## Results for crystals that contain selenium: shear modulus, density and bulk modulus

Values of shear modulus, density and bulk modulus for 11 crystals that contain selenium are given below. They were calculated with UPET 0.3.1 at the PET-OMAD-S level. The mean atomic mass is not a calculated result. It follows from the formula.

<table>
<tr><th>crystal</th><th>structure</th><th>shear modulus (GPa)</th><th>density (g/cm³)</th><th>bulk modulus (GPa)</th><th>mean atomic mass (u)</th></tr>
<tr><td>Sn3TeSe3S2</td><td>R3</td><td>15.78</td><td>5.6</td><td>25.15</td><td>87.20</td></tr>
<tr><td>Al2CdTe2Se2</td><td>Ama2</td><td>16.61</td><td>4.8</td><td>32.63</td><td>82.79</td></tr>
<tr><td>GeSn2Te2Se</td><td>P3m1</td><td>20.95</td><td>6.4</td><td>37.93</td><td>107.37</td></tr>
<tr><td>Sr2CaSe3</td><td>P-3m1</td><td>28.46</td><td>4.4</td><td>45.56</td><td>75.37</td></tr>
<tr><td>Hg4TeSe2S</td><td>Cm</td><td>12.69</td><td>7.9</td><td>47.97</td><td>140.00</td></tr>
<tr><td>Zn3CdTe3Se</td><td>R3m</td><td>20.77</td><td>5.7</td><td>49.22</td><td>96.29</td></tr>
<tr><td>Pb2SeS</td><td>Fd-3m</td><td>24.47</td><td>8.1</td><td>50.52</td><td>131.36</td></tr>
<tr><td>Rh2SbSe8</td><td>P-1</td><td>31.09</td><td>6.9</td><td>56.77</td><td>87.21</td></tr>
<tr><td>Mg3ZnTeSe3</td><td>Imma</td><td>34.30</td><td>4.9</td><td>58.55</td><td>62.85</td></tr>
<tr><td>Mg5TeSeS3</td><td>Cm</td><td>42.77</td><td>3.6</td><td>64.01</td><td>42.43</td></tr>
<tr><td>Nb4Se3S</td><td>P-6m2</td><td>67.58</td><td>7.9</td><td>153.15</td><td>80.07</td></tr>
</table>

Where the shear modulus is higher, the bulk modulus is mostly higher too. The tendency does not hold for Al2CdTe2Se2 and Hg4TeSe2S. Here Al2CdTe2Se2 has the higher shear modulus, 16.61 GPa against 12.69 GPa, but a lower bulk modulus, 32.63 GPa against 47.97 GPa.